Listed below are 7 crystals of space group P2_1 that contain oxygen together with their mean nearest-neighbour distance, density and band gap. These values were obtained from PBEsol calculations in VASP. The values of mean atomic mass were taken from the formulas and are not outputs of the calculations.

```
crystal,mean nearest-neighbour distance (Å),mean atomic mass (u),density (g/cm³),band gap (eV)
SiAsPO7,1.61,25,4.031,3.142
NbInS2O2,2.17,51,5.343,1.508
SiGeAs2O,1.98,53,4.355,0.626
SiCO4,1.46,17,2.912,6.269
ZnI2O6,1.87,46,5.381,2.908
GeCN2O,1.51,26,4.480,3.722
TiVO4,1.89,27,4.108,0.000
```

The data indicate that mean nearest-neighbour distance and mean atomic mass tend to increase together. A larger mean nearest-neighbour distance is mostly accompanied by a higher mean atomic mass. The tendency is not followed by SiAsPO7 and GeCN2O. Here SiAsPO7 has the larger mean nearest-neighbour distance, 1.61 Å compared with 1.51 Å, while its mean atomic mass of 25 u is lower than the value of 26 u for GeCN2O. For ZnI2O6 and TiVO4, the mean nearest-neighbour distance differs only slightly (1.87 Å against 1.89 Å), whereas the mean atomic mass differs markedly (46 u against 27 u).